## Crystals of space group P6_3/mmc: density, formation energy and volume per atom

MACE calculations at the MACE-MPA-0 level were carried out for 10 crystals of space group P6_3/mmc, and the resulting density, formation energy and volume per atom are tabulated below.

```
crystal	density (g/cm³)	formation energy (eV/atom)	volume per atom (Å³)
Ga3Ge	6.2	0.085	19.02
HfTi3	7.3	0.017	18.40
TaMn2	12.3	-0.289	13.04
YOs2	14.3	-0.303	18.18
GdScIn	6.6	-0.348	26.46
Ni2Si	7.3	-0.498	10.98
Nb3AlC2	6.7	-0.576	13.66
Ca2Sn	3.6	-0.646	30.20
BaVS3	4.3	-1.362	21.95
ZrP	5.4	-1.379	18.63
```

Crystals with a larger volume per atom tend to have a lower density. Against this trend, the density of YOs2 (14.3 g/cm³) is higher than that of Ni2Si (7.3 g/cm³), even though the volume per atom of YOs2 (18.18 Å³) is larger than that of Ni2Si (10.98 Å³). Density is given by the mean atomic mass divided by the volume per atom. For YOs2, the larger volume per atom is more than offset by a mean atomic mass of 156.5 u, against 48.5 u for Ni2Si, so YOs2 is denser than Ni2Si.